The table lists the formation energy, effective electron mass and effective hole mass of 9 crystals of space group I4/mmm. All values were calculated with r2SCAN in VASP.

| crystal | formation energy (eV/atom) | electron mass (mₑ) | hole mass (mₑ) |
|---|---|---|---|
| Ba2HgH6 | -0.3478 | 0.495 | 0.27 |
| CdPb3Se2S2 | -0.6397 | 0.306 | 0.13 |
| Y7ScIn4N12 | -1.3143 | 0.125 | 0.36 |
| Cs2AgBiI2Br4 | -1.3228 | 0.269 | 0.34 |
| Cs2GeSnBr2Cl4 | -1.5033 | 0.120 | 0.08 |
| CaZn2O3 | -2.0467 | 0.231 | 0.98 |
| SrO2 | -2.1315 | 0.595 | 2.43 |
| Li2La2Si3O10 | -3.0093 | 1.185 | 1.27 |
| MgSc2O4 | -3.1775 | 0.828 | 1.08 |

The formation energy is highest for Ba2HgH6, -0.3478 eV/atom, and lowest for MgSc2O4, -3.1775 eV/atom. As a rule, the formation energy is lower where the effective hole mass is larger. The rule is not strict. An exception: Ba2HgH6 has a larger effective hole mass than Cs2GeSnBr2Cl4 (0.27 mₑ against 0.08 mₑ). Its formation energy is higher all the same (-0.3478 eV/atom against -1.5033 eV/atom). SrO2 and MgSc2O4 form a further exception. With 2.43 mₑ, SrO2 has a larger effective hole mass than MgSc2O4 with 1.08 mₑ. But the formation energy of SrO2 is higher: -2.1315 eV/atom for SrO2, -3.1775 eV/atom for MgSc2O4. Split the table. The 4 crystals that contain oxygen average -2.5913 eV/atom in formation energy. The others average -1.0256 eV/atom.